The following table contains calculated values of the densities for 13 crystals that contain nitrogen. The calculations were carried out in the unnamed plane-wave code with r2SCAN. The values of the mean atomic mass follow directly from the chemical formula and are not calculated results.

```
crystal	mean atomic mass (u)	density (g/cm³)
YGa2BN4 (P3m1)	36.90	5.286
In5BN6 (P31m)	55.75	6.881
MgGa2SiN4 (I-42m)	30.98	4.700
Sc4Al2GaInN8 (P2/m)	33.15	5.192
Ta2NbN3 (R32)	82.80	12.733
HfTi3CN3 (Pm-3m)	47.02	7.625
ScGa3N4 (P-43m)	38.77	5.313
Lu2TaN3O (Immm)	84.13	10.623
CaTiN2 (P-6m2)	28.99	3.518
ZnGa3N4 (P-43m)	41.32	5.978
Sc2GaN3 (P4/mmm)	33.61	5.158
Lu2Sc2Ga2InN7 (Imm2)	56.58	8.082
TiMoN (I-4m2)	52.61	7.352
```

As a rule, the crystals with the higher density are also those with the higher mean atomic mass. An exception is found in HfTi3CN3 and In5BN6: HfTi3CN3 has the higher density of the two (7.625 g/cm³ against 6.881 g/cm³), yet its mean atomic mass is lower than that of In5BN6 (47.02 u against 55.75 u). Heavier atoms would by themselves give In5BN6 the higher density. The volume per atom of In5BN6, 13.453 Å³, is however sufficiently above that of HfTi3CN3, 10.239 Å³, that In5BN6 is the less dense crystal, as follows from density being mean atomic mass divided by volume per atom.